Using GLLB-SC in GPAW 26.7.0, effective electron masses were calculated for 20 crystals of three elements, and the table gives the results. All structures come from an earlier relaxation with r2SCAN, a different method. The column of mean atomic mass follows from the formula alone.

\begin{tabular}{lrrr}
\hline
crystal & structure & electron mass (mₑ) & mean atomic mass (u) \\
\hline
ZrHf3O8 & P-42m & 1.168 & 62.89 \\
ZrHfO4 & I4\_1/a & 1.156 & 55.62 \\
Zr3HfO8 & I-42m & 1.090 & 48.35 \\
Na3SbS4 & I-43m & 1.019 & 39.87 \\
TaNbO5 & Cm & 0.974 & 50.55 \\
Cs2GeF6 & Fm-3m & 0.901 & 50.27 \\
ScTaO4 & I-4m2 & 0.654 & 48.32 \\
SrCa2Sb2 & P-3m1 & 0.621 & 82.26 \\
GaPO4 & I-4 & 0.617 & 27.45 \\
CsPbF3 & cubic perovskite & 0.504 & 79.42 \\
CsCdF3 & cubic perovskite & 0.477 & 60.46 \\
HfSiC2 & P3m1 & 0.424 & 57.65 \\
Sn2TeS3 & C2 & 0.385 & 76.87 \\
CaZn3O4 & I-42m & 0.338 & 37.53 \\
SiGe3O8 & C2/m & 0.337 & 31.16 \\
Ge2N2O & Cmc2\_1 & 0.334 & 37.85 \\
Si5SnC6 & C2 & 0.308 & 27.60 \\
Al2CdS4 & I-4 & 0.303 & 42.09 \\
ZnHgS2 & P6\_3mc & 0.114 & 82.52 \\
GaIn3P4 & Amm2 & 0.095 & 67.26 \\
\hline
\end{tabular}

Comparing the effective electron mass with the mean atomic mass row by row gives no clear pattern. The effective electron mass hardly separates SrCa2Sb2 (0.621 mₑ) from GaPO4 (0.617 mₑ). Their mean atomic mass, however, does: 82.26 u for SrCa2Sb2 and 27.45 u for GaPO4.